**Data on effective hole mass, minimum direct gap and mean nearest-neighbour distance for crystals of two elements**

Calculations with PBE+rVV10L in VASP 6.6.1 gave the effective hole mass, minimum direct gap and mean nearest-neighbour distance shown here for 8 crystals of two elements. Unlike the other quantities, the mean atomic mass requires no calculation beyond the formula.

\begin{tabular}{lrrrrr}
\hline
crystal & structure & hole mass (mₑ) & minimum direct gap (eV) & mean nearest-neighbour distance (Å) & mean atomic mass (u) \\
\hline
BP & wurtzite & 0.4 & 2.724 & 1.9602 & 21 \\
TiO2 & fluorite & 0.6 & 1.790 & 2.0878 & 27 \\
HfO2 & fluorite & 0.7 & 3.768 & 2.1911 & 70 \\
ZrO2 & fluorite & 0.7 & 3.726 & 2.2106 & 41 \\
GaP & zinc blende & 0.2 & 1.653 & 2.3744 & 50 \\
InP & wurtzite & 0.1 & 0.542 & 2.5659 & 73 \\
CaTe & rock salt & 0.3 & 2.569 & 3.1772 & 84 \\
SrTe & rock salt & 0.3 & 2.401 & 3.3393 & 108 \\
\hline
\end{tabular}

The 3 crystals that contain oxygen have a mean effective hole mass of 0.7 mₑ, the remaining ones a mean of 0.3 mₑ. Where the minimum direct gap is larger, the effective hole mass is mostly larger as well. Against the trend, CaTe, although its minimum direct gap (2.569 eV) is larger than that of TiO2 (1.790 eV), has an effective hole mass of 0.3 mₑ, which is smaller than the 0.6 mₑ of TiO2.